**The density and mean nearest-neighbour distance of crystals that contain tin as calculated**

Below are 16 crystals that contain tin with their density and mean nearest-neighbour distance. All values are calculated, with PBEsol in VASP 6.6.1.

| crystal | density (g/cm³) | mean nearest-neighbour distance (Å) |
|---|---|---|
| Si3Sn3N8 (Imm2) | 6.1 | 1.90 |
| ZrSiSn2O8 (Cmm2) | 6.0 | 1.91 |
| GeSnO4 (P-4m2) | 6.6 | 1.93 |
| Si6GeSn2C7 (P3m1) | 4.6 | 1.94 |
| ZrTi2SnO8 (P-4m2) | 5.7 | 1.97 |
| BaSnF6 (R-3m) | 5.1 | 2.08 |
| TiSnPb2O6 (I4/m) | 8.8 | 2.10 |
| Cu4Hg2GeSnSe8 (Amm2) | 6.5 | 2.44 |
| Ge9Sn (Imm2) | 5.4 | 2.47 |
| Si2Sn5C (P3m1) | 5.3 | 2.48 |
| Si2Ge4SnPb (I-4) | 5.5 | 2.48 |
| HfSn3S8 (R-3m) | 4.8 | 2.56 |
| FeSn (CsCl type) | 9.9 | 2.67 |
| Cu3Sn (I4/mmm) | 9.3 | 2.69 |
| AgAuSn (I4mm) | 12.2 | 2.82 |
| Rb2Sn2BrCl5 (Cmmm) | 3.2 | 2.91 |

No crystal here has a mean nearest-neighbour distance above that of Rb2Sn2BrCl5 (2.91 Å) or below that of Si3Sn3N8 (1.90 Å). There is no clear tendency linking the mean nearest-neighbour distance with the density among these crystals. I would point to BaSnF6 and TiSnPb2O6, whose mean nearest-neighbour distance is 2.08 Å and 2.10 Å, nearly the same, while the density is 5.1 g/cm³ for BaSnF6 and 8.8 g/cm³ for TiSnPb2O6.

Not all of the crystals here are known to be makeable, and calculations of this kind do not decide it. Some exist only on paper.